Densities of states near the Fermi level across crystals of space group P3m1 that contain silicon

Take 14 crystals of space group P3m1 that contain silicon. Their densities of states near the Fermi level were worked out with HSE06 in VASP 6.6.1, and that is what the table shows. Before any of this, the structures had been relaxed with a different method, r2SCAN. The mean atomic mass isn't a result of the calculations. It follows directly from the formula.

| crystal | mean atomic mass (u) | DOS within 0.2 eV of the Fermi level (states/eV per atom) |
|---|---|---|
| Ti2WSiC4 | 44 | 0.23 |
| Ti2NbSiC4 | 33 | 0.36 |
| VWSi2C4 | 42 | 0.22 |
| Hf2NbSiC4 | 66 | 0.37 |
| Si3Ge3PbC | 65 | 0.03 |
| Si5C | 25 | 0.01 |
| Zr2NbSiC4 | 44 | 0.34 |
| CoNiIrSi6 | 53 | 0.17 |
| NbWSi2C4 | 48 | 0.24 |
| HfV2SiC4 | 45 | 0.21 |
| WMoSi2C4 | 48 | 0.26 |
| CoNiPdSi6 | 44 | 0.13 |
| CoNiRuSi6 | 43 | 0.25 |
| TaSi3Ge3C | 62 | 0.21 |

If you try to line up the mean atomic masses against the densities of states near the Fermi level, no clear pattern comes out for these crystals.